Bulk modulus and formation energy for a set of crystals of space group P-3m1 that contain silver

This table holds 10 crystals of space group P-3m1 that contain silver. For each one it gives the bulk modulus and formation energy, as calculated with PET-OMAD-S in UPET 0.3.1.

```
crystal     bulk modulus (GPa)  formation energy (eV/atom)
Sc3AgIr2                   137                      −0.781
Sc3Ag2Ir                   113                      −0.557
InAg2Au                    103                       0.017
Y3Ag2Ir                     92                      −0.517
Y3ZnAg2                     67                      −0.350
Y3InAg2                     66                      −0.418
Y3Zn2Ag                     64                      −0.351
Y3In2Ag                     61                      −0.473
LiCu2AgTe2                  59                      −0.160
NaAgCl2                     35                      −1.121
```

Knowing the bulk modulus of a crystal here does not tell us much about its formation energy. The formation energy ranges from −1.121 eV/atom for NaAgCl2 to 0.017 eV/atom for InAg2Au.